# Calculated density and maximum zone-centre phonon frequency without LO shift of crystals of space group Cmmm

This table gathers calculated values of density and maximum zone-centre phonon frequency without LO shift for 10 crystals of space group Cmmm. The calculations used MACE-MPA-0 and were run in MACE 0.3.16.

| crystal | density (g/cm³) | max. phonon at Γ, no LO shift (cm⁻¹) |
|---|---|---|
| W2SeO9 | 5.55 | 884.08 |
| YWO4 | 6.83 | 772.19 |
| V3PbO8 | 5.99 | 714.29 |
| MnCrO4 | 4.79 | 637.55 |
| TiNbO4 | 4.92 | 578.25 |
| Ba2YZn4O8 | 5.74 | 530.30 |
| SrCa2Ni3O6 | 4.82 | 415.59 |
| La2AlGa3Ni2 | 6.54 | 299.57 |
| AlMo | 6.68 | 280.05 |
| NbCrTe4 | 6.51 | 183.20 |

Here the density and the maximum zone-centre phonon frequency without LO shift appear largely unrelated. The 7 crystals that contain oxygen have a mean density of 5.52 g/cm³, compared with 6.58 g/cm³ for the rest.